Point defects in crystals that contain aluminium and their computed substitution energy and maximum gap near the Fermi level

Below are substitution energy and maximum gap near the Fermi level of 10 point defects in crystals that contain aluminium. They come from LDA calculations run in CP2K.

```
crystal   crystal structure                                                               defect  substitution energy (eV)  max. gap near the Fermi level (eV)
ScAlInN3               P3m1                                            S-doped, cell of 24 atoms                      2.48                               1.493
AlGa4P5                 R3m                                           Si-doped, cell of 30 atoms                      2.35                               1.208
Al2AsP                  R3m                                           Ge-doped, cell of 28 atoms                      2.03                               1.013
AlBN2                     –                                    Si-doped, sheet, cell of 32 atoms                      1.84                               2.450
Al2InAs3               C222                                           Ge-doped, cell of 24 atoms                      1.59                               0.845
Ga3AlAs4              P-42m  Ge-doped, −1.2% biaxial strain in the (001) plane, cell of 32 atoms                      1.44                               0.552
Al2CdSe4                I-4                                           Mg-doped, cell of 35 atoms                      1.14                               1.989
Al2CdS4                 I-4                                           Ga-doped, cell of 35 atoms                      1.04                               2.784
Al3AsP2                Imm2                                           Ga-doped, cell of 30 atoms                      0.42                               1.397
AlSe                  P-6m2                                            S-doped, cell of 32 atoms                     −0.52                               1.081
```

In these data, the substitution energy does not follow the maximum gap near the Fermi level in any clear way. Of all entries, S-doped ScAlInN3 has the highest substitution energy (2.48 eV). S-doped AlSe has the lowest (−0.52 eV).